### Density of states near the Fermi level and work function of films with (10-10) faces

For 11 films with (10-10) faces, the table gives the density of states near the Fermi level and work function as calculated with PBE using SIESTA. Relaxation of the crystal structures was done first, with PBEsol.

| crystal | crystal structure | film | DOS within 0.2 eV of the Fermi level (states/eV per atom) | work function (eV) |
|---|---|---|---|---|
| ZrN(10-10) | NiAs type | 11.0 Å | 0.38 | 2.63 |
| Y2CO(10-10) | R-3m | 5.0 Å | 0.36 | 2.71 |
| Zr2TiN3(10-10) | P-3m1 | 10.9 Å | 0.39 | 3.01 |
| Zr(10-10) | – | 11 Å, Zr at the surface | 1.40 | 3.12 |
| Ta2C(10-10) | CdI2 type | 10.7 Å | 0.62 | 3.15 |
| Zr2HfN3(10-10) | P-3m1 | 11.1 Å | 0.36 | 3.30 |
| VBe2(10-10) | P6_3/mmc | 11.3 Å | 0.62 | 3.79 |
| TiMoN2(10-10) | P-3m1 | 9.8 Å | 0.44 | 3.91 |
| TiPdGe(10-10) | P-62m | 9.5 Å | 0.86 | 4.25 |
| CrFeTe2(10-10) | P-3m1 | 6.9 Å | 0.89 | 4.34 |
| LiC6(10-10) | P6/mmm | 11.2 Å | 0.28 | 5.50 |

No clear link between the work function and the density of states near the Fermi level appears in these data.